Calculations with LDA in GPAW 26.7.0 give the Fermi velocities shown here. The set holds 9 crystals of space group P-6m2. All structures come from an earlier relaxation with PBE. The formula fixes the mean atomic mass. It is not an output of the calculations.

| crystal | mean atomic mass (u) | mean Fermi velocity (×10⁵ m/s) |
|---|---|---|
| AgAu2Sn | 155.13 | 11.3 |
| InAg3 | 109.61 | 11.2 |
| HfTaC2 | 95.87 | 6.0 |
| SrAlGe | 62.41 | 5.9 |
| TaWN2 | 98.20 | 5.6 |
| TaNbP2 | 83.95 | 3.5 |
| Co2CuRu | 70.62 | 3.2 |
| Mn2TeSe | 79.11 | 3.0 |
| TaRuN2 | 77.51 | 2.6 |

The highest Fermi velocity belongs to AgAu2Sn (11.3 ×10⁵ m/s). The lowest Fermi velocity belongs to TaRuN2 (2.6 ×10⁵ m/s). Fermi velocity and mean atomic mass tend to move together. Where the Fermi velocity is higher, the mean atomic mass is mostly higher. SrAlGe goes against this. Its Fermi velocity is higher than that of Mn2TeSe, 5.9 ×10⁵ m/s against 3.0 ×10⁵ m/s. Yet its mean atomic mass is lower: 62.41 u against 79.11 u. By Fermi velocity, AgAu2Sn and InAg3 are almost equal (11.3 ×10⁵ m/s and 11.2 ×10⁵ m/s). By mean atomic mass, they are not: 155.13 u against 109.61 u.